Calculated change in volume per atom and distance to the site's neighbours for antimony-doped crystals

What follows is a table of change in volume per atom and distance to the site's neighbours for 6 antimony-doped crystals, all of it calculated with PBEsol in VASP 6.6.1.

```
crystal	crystal structure	defect	change in volume (%)	mean distance to neighbours (Å)
Si5GeSnC5	Cm	Sb-doped, cell of 36 atoms	2.36	2.120
Hg4Te3Se	P-43m	Sb-doped, cell of 32 atoms	0.52	2.718
CaCuO2	P4/mmm	Sb-doped, cell of 32 atoms	1.93	2.494
Si	R-3m	Sb-doped, −2.4% biaxial strain in the (111) plane, cell of 32 atoms	1.13	2.544
TiFe2Sn	Heusler	Sb-doped, cell of 32 atoms	-0.03	2.561
Pd2SiGe	P4mm	Sb-doped, cell of 32 atoms	1.81	2.648
```

I see a general tendency for the change in volume per atom to be smaller when the distance to the site's neighbours is larger. It is a tendency, not a law. The tendency does not hold for Sb-doped Hg4Te3Se compared with Sb-doped TiFe2Sn. Although the distance to the site's neighbours of Sb-doped Hg4Te3Se is larger (2.718 Å against 2.561 Å), its change in volume per atom, 0.52 %, is larger than the −0.03 % of Sb-doped TiFe2Sn. The 3 crystals that contain silicon average 1.77 % in change in volume per atom. The remaining ones average 0.81 %.